Computed band gap, effective electron mass and effective hole mass across crystals that contain gallium

Below you'll find band gap, effective electron mass and effective hole mass of 13 crystals that contain gallium, as calculated with PBEsol in SIESTA. Mean atomic masses are taken from the formulas rather than calculated.

| crystal | band gap (eV) | mean atomic mass (u) | electron mass (mₑ) | hole mass (mₑ) |
|---|---|---|---|---|
| Ga5InAs5P (P1) | 0.302 | 72.42 | 0.02 | 0.062 |
| AlGa2SbAs2 (I-4m2) | 0.369 | 73.01 | 0.04 | 0.086 |
| Al2Ga4SbP5 (Pm) | 0.582 | 50.79 | 0.15 | 0.266 |
| Ga3InN4 (P3m1) | 0.684 | 47.50 | 0.11 | 0.370 |
| AlGa2In5P8 (Pm) | 0.920 | 61.77 | 0.09 | 0.180 |
| Ga2HgSe4 (I-4) | 1.002 | 93.70 | 0.10 | 0.208 |
| Ga5In2P7 (R3m) | 1.060 | 56.79 | 0.20 | 0.249 |
| Sc2AlGa2N5 (C2/m) | 1.200 | 32.64 | 0.47 | 0.568 |
| GaCuSiSe4 (I-4) | 1.398 | 68.18 | 0.18 | 0.348 |
| Al2GaP3 (P3m1) | 1.432 | 36.10 | 0.33 | 0.279 |
| Al2GaInO6 (P-3m1) | 2.492 | 33.45 | 0.28 | 1.394 |
| Y2AlGaO6 (P-6m2) | 2.882 | 37.05 | 0.44 | 1.123 |
| Al2GaBN4 (I-4) | 2.993 | 23.82 | 0.46 | 0.628 |

Of all entries, Al2GaInO6 shows the largest effective hole mass, 1.394 mₑ, and Ga5InAs5P the smallest, 0.062 mₑ. There is a tendency for effective electron mass and effective hole mass to rise together: where the effective electron mass is larger, the effective hole mass is usually larger too. Against the tendency, Ga5In2P7 and Ga3InN4 stand the other way round in effective hole mass: Ga5In2P7 has the larger effective electron mass (0.20 mₑ vs. 0.11 mₑ), but an effective hole mass of 0.249 mₑ, which is smaller than 0.370 mₑ. Averaged over the 5 crystals that contain phosphorus, the effective hole mass is 0.207 mₑ, compared with 0.591 mₑ for the rest.

Calculated at the PBEsol level, band gaps are typically smaller than measured.